A table of maximum zone-centre phonon frequency without LO shift, lattice parameter a and minimum optical phonon frequency for crystals with the wurtzite structure

The table below lists the maximum zone-centre phonon frequency without LO shift, lattice parameter a and minimum optical phonon frequency of 11 crystals with the wurtzite structure, all calculated with AM05 in SIESTA.

```
crystal  max. phonon at Γ, no LO shift (cm⁻¹)  a (Å)  min. optical phonon at Γ (cm⁻¹)
SiC                                    833.31  3.088                              253
AlN                                    717.53  3.117                              235
AlAs                                   357.09  4.034                               70
CdO                                    432.14  3.656                               57
GaAs                                   267.35  4.023                               56
InP                                    325.26  4.180                               52
InAs                                   215.02  4.331                               41
CuI                                    153.31  4.257                               37
CuBr                                   177.35  3.990                               34
InSb                                   179.30  4.633                               31
CuCl                                   263.00  3.764                               31
```

There is a tendency here: the larger the lattice parameter a, the lower the maximum zone-centre phonon frequency without LO shift. It does not hold for every pair. Compared with CuCl, AlAs has the larger lattice parameter a (4.034 Å against 3.764 Å), yet its maximum zone-centre phonon frequency without LO shift of 357.09 cm⁻¹ is higher than the 263.00 cm⁻¹ of CuCl.